# Calculated values of Young's modulus, mean nearest-neighbour distance, bulk modulus and density for crystals that contain zirconium

Calculations with LDA in CP2K 2026.2 supply the Young's modulus, mean nearest-neighbour distance, bulk modulus and density of 6 crystals that contain zirconium, and the table collects the results. LDA usually gives volumes slightly smaller than measured ones, and so densities that are slightly too high.

```
crystal  structure  Young's modulus (GPa)  mean nearest-neighbour distance (Å)  bulk modulus (GPa)  density (g/cm³)
Zr4CN3       Pm-3m                  444.3                                 2.28              279.81              7.4
ZrO2      fluorite                  314.4                                 2.18              273.25              6.5
ZrTe       WC type                  162.2                                 2.88              110.35              7.9
ZrGeTe      P4/nmm                  142.8                                 2.82               98.78              7.7
ZrSnTe      P4/nmm                  158.5                                 2.96               97.57              8.1
ZrSe2       P2_1/c                   76.9                                 2.63               54.31              6.2
```

The two ends of the table in mean nearest-neighbour distance are ZrSnTe, with 2.96 Å, and ZrO2, with 2.18 Å, the former having the largest mean nearest-neighbour distance and the latter the smallest mean nearest-neighbour distance. The table suggests that the density follows the mean nearest-neighbour distance in the same direction, so that a larger mean nearest-neighbour distance generally goes along with a higher density. Compare ZrSe2 with Zr4CN3: ZrSe2 has the larger mean nearest-neighbour distance, 2.63 Å against 2.28 Å, while its density of 6.2 g/cm³ is lower than the 7.4 g/cm³ of Zr4CN3.